# Effective electron mass and band gap of crystals that contain barium

This file holds effective electron mass and band gap for 10 crystals that contain barium. The values come from mBJ calculations run in VASP. Structure relaxation was done with r2SCAN prior to the calculations listed here. The mean atomic mass is given by the formula of each crystal. It is not a result of the calculations.

```
crystal             mean atomic mass (u)  electron mass (mₑ)  band gap (eV)
BaCaZrTiO6 (F-43m)                  41.2                 0.8          3.391
BaSrZr2O6 (Cmcm)                    50.3                 0.7          4.358
Ba2ZrPbO6 (P4/mmm)                  66.9                 0.2          1.033
BaCaHf2O6 (Pmm2)                    63.0                 0.7          5.041
BaCaZrHfO6 (I-4)                    54.3                 1.3          4.992
BaCaHf2O6 (P4/mmm)                  63.0                 0.6          5.042
BaHfGa2O6 (P4/mmm)                  55.1                 0.7          3.030
BaHf2PbO6 (Amm2)                    79.8                 0.9          4.943
Ba2ZrTiO6 (Fm-3m)                   51.0                 0.8          3.259
BaSrTi2O6 (Amm2)                    41.7                 0.9          2.895
```

In this table, the mean atomic mass says little about the band gap. A similar mean atomic mass does not mean a similar band gap. BaCaZrHfO6 and BaHfGa2O6 have 54.3 u and 55.1 u, but 4.992 eV and 3.030 eV.